Density of states near the Fermi level and defect formation energy for a set of oxygen interstitials in crystals that contain nitrogen

For 7 oxygen interstitials in crystals that contain nitrogen, the table gives density of states near the Fermi level and defect formation energy as calculated with PBE in Quantum ESPRESSO.

| crystal | crystal structure | defect | DOS within 0.4 eV of the Fermi level (states/eV per atom) | defect formation energy (eV) |
|---|---|---|---|---|
| TiWN | P3m1 | O interstitial, cell of 28 atoms | 0.5 | −1.55 |
| TiMoN2 | P-6m2 | O interstitial, cell of 37 atoms | 0.3 | 2.86 |
| TiNb3N4 | P-6m2 | O interstitial, cell of 33 atoms | 0.3 | 1.26 |
| Nb2WCN2 | P3m1 | O interstitial, cell of 25 atoms | 0.2 | 3.85 |
| GaInAsN | P3m1 | O interstitial, cell of 37 atoms | 0.1 | −0.47 |
| Ga2PN | P3m1 | O interstitial, −4.5% biaxial strain in the (0001) plane, cell of 37 atoms | 0.1 | −1.26 |
| TaN | WC type | O interstitial, cell of 37 atoms | 0.0 | 0.42 |

- The O interstitial in TiWN has the highest density of states near the Fermi level, 0.5 states/eV per atom, and the O interstitial in TaN the lowest, 0.0 states/eV per atom.
- Across this table, defect formation energy and density of states near the Fermi level are not clearly related.
- The 3 crystals that contain titanium have a mean density of states near the Fermi level of 0.4 states/eV per atom, the others one of 0.1 states/eV per atom.

Defect energies are for neutral defects, with atoms exchanged with the pure elements.